# Calculated minimum direct gap, density and volume per atom of crystals of space group Pmm2

The following data cover 8 crystals of space group Pmm2. Their minimum direct gap, density and volume per atom were calculated with revTPSS, using VASP 6.6.1. Unlike the other values, the mean atomic mass is fixed by the formula and was not calculated.

```
crystal   minimum direct gap (eV)  mean atomic mass (u)  density (g/cm³)  volume per atom (Å³)
TiGeSeO2                     0.64                    46              5.0                  15.5
SrTiSeO2                     1.33                    49              4.6                  17.8
MgCdSnO3                     0.94                    51              4.8                  17.4
Si4Ge3Sn                     0.36                    56              4.1                  22.9
GaAl3As4                     1.45                    56              4.1                  22.9
ZnCdSnO3                     0.79                    57              5.5                  17.2
CaCdAsBr                     1.62                    77              3.6                  35.4
MgHgTeSe                     0.60                   108              5.7                  31.3
```

- The volume per atom ranges from 15.5 Å³ for TiGeSeO2 to 35.4 Å³ for CaCdAsBr.
- There is a general tendency for a higher mean atomic mass to be accompanied by a larger volume per atom.
- Compare ZnCdSnO3 with SrTiSeO2: the mean atomic mass is 57 u for ZnCdSnO3 and 49 u for SrTiSeO2, so higher for ZnCdSnO3, whereas the volume per atom of ZnCdSnO3, 17.2 Å³, is smaller than that of SrTiSeO2, 17.8 Å³.
- Of the crystals listed, 4 contain oxygen. Their mean volume per atom is 17.0 Å³, compared with 28.1 Å³ for the others.